optB88-vdW calculations with SIESTA were performed for 9 crystals that contain manganese, and the resulting maximum atomic spin moments are given in the table. Prior to these calculations, all structures were relaxed with LDA. Mean atomic masses were obtained from the formulae rather than from the calculations.

```json
[
  {"crystal": "MnCdO2", "structure": "P3m1", "mean atomic mass (u)": 49.84, "max. spin moment of an atom (μB)": 4.4},
  {"crystal": "MnFe2Ni2Pd3", "structure": "Pmmm", "mean atomic mass (u)": 75.41, "max. spin moment of an atom (μB)": 2.8},
  {"crystal": "BaMn2BiSb", "structure": "P3m1", "mean atomic mass (u)": 115.59, "max. spin moment of an atom (μB)": 3.7},
  {"crystal": "LaMn2BiSb", "structure": "P3m1", "mean atomic mass (u)": 115.91, "max. spin moment of an atom (μB)": 3.6},
  {"crystal": "SrMn2BiSb", "structure": "P3m1", "mean atomic mass (u)": 105.65, "max. spin moment of an atom (μB)": 3.6},
  {"crystal": "CaMn2BiSb", "structure": "P3m1", "mean atomic mass (u)": 96.14, "max. spin moment of an atom (μB)": 3.5},
  {"crystal": "MnCd2NiO4", "structure": "P3m1", "mean atomic mass (u)": 50.31, "max. spin moment of an atom (μB)": 4.3},
  {"crystal": "MnFe3Ge8", "structure": "C222", "mean atomic mass (u)": 66.96, "max. spin moment of an atom (μB)": 1.3},
  {"crystal": "MgMn2BiSb", "structure": "P3m1", "mean atomic mass (u)": 92.98, "max. spin moment of an atom (μB)": 1.4}
]
```

The maximum atomic spin moment and the mean atomic mass of the listed crystals do not appear to be correlated in any clear way. The largest maximum atomic spin moment is found for MnCdO2 (4.4 μB), the smallest for MnFe3Ge8 (1.3 μB).

No conclusion on whether each of these crystals can be made is drawn from these calculations. Some of them exist only as models.